The table below lists the maximum atomic spin moment and maximum gap near the Fermi level of 14 point defects in crystals that contain nitrogen, all calculated with LDA in CP2K 2026.2. The structures used here had been relaxed beforehand with a different method, PBE.

| crystal | crystal structure | defect | max. spin moment of an atom (μB) | max. gap near the Fermi level (eV) |
|---|---|---|---|---|
| Al5GaN6 | Cm | C-doped, cell of 36 atoms | 0.5 | 2.90 |
| Si2GeN4 | I-42d | Si vacancy, cell of 27 atoms | 0.7 | 2.43 |
| AlN | wurtzite | N interstitial, cell of 49 atoms | 0.6 | 2.37 |
| Ge3N4 | Fd-3m | Al-doped, cell of 28 atoms | 0.1 | 1.92 |
| Si3Ge3N8 | R3 | N vacancy (next to 3 Ge), cell of 27 atoms | 0.2 | 1.64 |
| Si3N4 | P31c | N vacancy (site 1 of 4), cell of 27 atoms | 0.5 | 1.54 |
| Si5GeN8 | Pm | 12.5% O | 0.6 | 1.54 |
| Ca2NF | R-3m | N vacancy, cell of 27 atoms | 0.2 | 0.71 |
| Ge2SiN4 | Cc | N interstitial, cell of 29 atoms | 0.5 | 0.66 |
| Zr3N4 | Fd-3m | Zr vacancy (6-fold site), cell of 27 atoms | 0.4 | 0.64 |
| YAl2InN4 | P3m1 | In vacancy, cell of 31 atoms | 0.7 | 0.47 |
| Al2Ga3InN6 | Cm | N interstitial, cell of 25 atoms | 0.6 | 0.44 |
| InAlN2 | I-42d | Al vacancy, cell of 31 atoms | 0.7 | 0.29 |
| ScN | rock salt | Sc vacancy, cell of 31 atoms | 0.1 | 0.27 |

In this table, maximum atomic spin moment and maximum gap near the Fermi level show no clear relation to each other. A mean maximum gap near the Fermi level of 0.40 eV applies to the 3 crystals that contain indium, against 1.51 eV for all other entries.